The table below holds calculated values of ionisation energy and maximum atomic spin moment for 9 sheets that contain chlorine. All of them come from rVV10 runs in the unnamed plane-wave code.

```
crystal             form  ionisation energy (eV)  max. spin moment of an atom (μB)
FeCl3           3 layers                   7.257                              3.81
CdNiCl4         2 layers                   7.168                              1.50
CrCl3           2 layers                   6.817                              2.64
MnCl3           2 layers                   6.622                              3.43
CoCl2           5 layers                   6.590                              2.51
MnZnCl4     single layer                   6.434                              4.35
MnNiBr2Cl2  single layer                   5.941                              4.32
CrClO           2 layers                   5.874                              2.40
TiGaCl6         2 layers                   5.678                              0.63
```

The ionisation energy peaks at 7.257 eV for FeCl3 and bottoms out at 5.678 eV for TiGaCl6. Sorting by the ionisation energy leaves the maximum atomic spin moment without any clear pattern.